## Band gaps for a set of crystals of space group Cmmm

In the table below, 11 crystals of space group Cmmm are listed together with their band gaps, which were calculated with r2SCAN using the unnamed plane-wave code. Unlike the other columns, the mean atomic mass was not calculated but derived from the formula.

```
crystal,mean atomic mass (u),band gap (eV)
Ba,137,0.0
Ge,73,0.0
Ta2O5,63,2.7
Al3Ni5,47,0.0
AlNi,43,0.0
BaCa3F8,34,7.2
TiAl2,34,0.0
V2O5,26,0.1
Ca3MgF8,25,7.5
C,12,3.7
H,1,9.1
```

For most entries, a higher mean atomic mass is accompanied by a smaller band gap. An exception is found in Ta2O5 and TiAl2: Ta2O5 has the higher mean atomic mass of the two (63 u against 34 u), yet its band gap is larger than that of TiAl2 (2.7 eV against 0.0 eV). Taken together, the 3 crystals that contain aluminium give a mean band gap of 0.0 eV, the remaining ones a mean of 3.8 eV.